Values of distance to the site's neighbours and change in volume per atom for 11 point defects in crystals that contain tungsten. They were calculated in UPET with PET-OMat-S.

| crystal | crystal structure | defect | mean distance to neighbours (Å) | change in volume (%) |
|---|---|---|---|---|
| CrWB8 | C2/m | 12.5% C | 1.7576 | −1.934 |
| Ti4WC5 | R-3m | 8.33% Nb | 2.2055 | 0.799 |
| W2C | P-31m | P-doped, cell of 27 atoms | 2.3232 | 3.681 |
| GaW3N | Pm-3m | 14.3% S | 2.3275 | 4.197 |
| TaWMoN3 | R3 | Bi-doped, +0.75% biaxial strain in the (0001) plane, cell of 24 atoms | 2.4520 | 3.055 |
| WSi2 | P6_222 | Nb-doped, cell of 27 atoms | 2.6546 | 0.837 |
| W2Mo5 | C2/m | Cr-doped, cell of 28 atoms | 2.7152 | −0.813 |
| WGe2 | I4/mmm | Mo-doped, cell of 27 atoms | 2.7342 | −0.047 |
| Al5W | P6_322 | Ga-doped, cell of 36 atoms | 2.7962 | 0.089 |
| TiWBSe | P-6m2 | Cl-doped, cell of 32 atoms | 2.8014 | −0.078 |
| ZrAl6W | C2/m | 2.78% Sn, +1% biaxial strain in the (001) plane | 2.9120 | 0.499 |

ZrAl6W with 2.78% Sn has the largest distance to the site's neighbours in the table, 2.9120 Å. CrWB8 with 12.5% C has the smallest distance to the site's neighbours, 1.7576 Å. The distance to the site's neighbours does not follow the change in volume per atom in any clear way in these data.